## Results for point defects in crystals that contain silicon: maximum gap near the Fermi level and distance to the site's neighbours

Calculated with LDA in SIESTA, the maximum gap near the Fermi level and distance to the site's neighbours of 7 point defects in crystals that contain silicon are collected in the table below.

```
crystal  crystal structure                     defect  max. gap near the Fermi level (eV)  mean distance to neighbours (Å)
Si                 diamond                    3.12% P                                0.48                             2.33
Si2SnC3               P3m1  N-doped, cell of 24 atoms                                0.59                             2.04
SiC                 P6_3mc                   6.25% Ni                                0.76                             1.93
ZnSiN2                 R3m                      25% B                                1.36                             1.46
Si3N4               P6_3/m                    6.25% C                                3.00                             1.81
SiGeN2O               P2_1                    16.7% B                                3.73                             1.54
SiO2                rutile                    6.25% N                                4.87                             1.79
```

Where the maximum gap near the Fermi level is larger, the distance to the site's neighbours tends to be smaller. Compared with ZnSiN2 with 25% B, SiO2 with 6.25% N has the larger maximum gap near the Fermi level (4.87 eV against 1.36 eV), yet its distance to the site's neighbours, at 1.79 Å against 1.46 Å, is larger.